This table gathers the elastic constant C11 and volume per atom of 7 crystals of space group P6_322, all computed at the PBEsol level with VASP.

| crystal | C11 (GPa) | volume per atom (Å³) |
|---|---|---|
| Cu5W | 286.4 | 12.211 |
| Hf3CN2 | 526.0 | 11.644 |
| Ti3N | 262.6 | 13.463 |
| TaAl5 | 185.8 | 15.991 |
| Pt3N | 288.1 | 13.437 |
| Al5W | 255.3 | 15.155 |
| Al5Mo | 244.7 | 15.166 |

The table points to an inverse tendency: the elastic constant C11 mostly declines as the volume per atom grows. One departure from the rule concerns Pt3N and Cu5W. Although Pt3N has the larger volume per atom (13.437 Å³, compared with 12.211 Å³), its elastic constant C11 of 288.1 GPa is higher than the 286.4 GPa of Cu5W. Averaged over the 3 crystals that contain aluminium, the volume per atom is 15.437 Å³. For the remainder, the average is 12.689 Å³.